A table of computed elastic constant C12 and c-axis lattice thermal conductivity at 300 K for crystals that contain selenium

Computed values of the elastic constant C12 and c-axis lattice thermal conductivity at 300 K are given for 10 crystals that contain selenium. We used PBEsol within the unnamed code.

```
crystal             C12 (GPa)  c-axis lattice thermal conductivity at 300 K (W/(m K))
Hg6SeS5 (P3m1)             51                                                    0.80
CdPb3Te2Se2 (R3m)          39                                                    0.90
Hg2SeS (I-42d)             50                                                    1.05
Cd4HgTe3Se2 (R3m)          35                                                    1.32
Mg2AlAgSe4 (I-42m)         48                                                    2.38
Mg2Zn3SeS4 (I-4m2)         32                                                    6.69
Zn5CdSe2S4 (P3m1)          53                                                    7.06
InCuSe2 (I-42d)            54                                                    7.95
Zn3CdSeS3 (R3m)            53                                                   11.73
Zn3Be2SeS4 (I-4m2)         34                                                   16.87
```

The elastic constant C12 and the c-axis lattice thermal conductivity at 300 K show no clear relation in this table. Among these crystals, the elastic constant C12 is highest for InCuSe2 (54 GPa). It is lowest for Mg2Zn3SeS4 (32 GPa).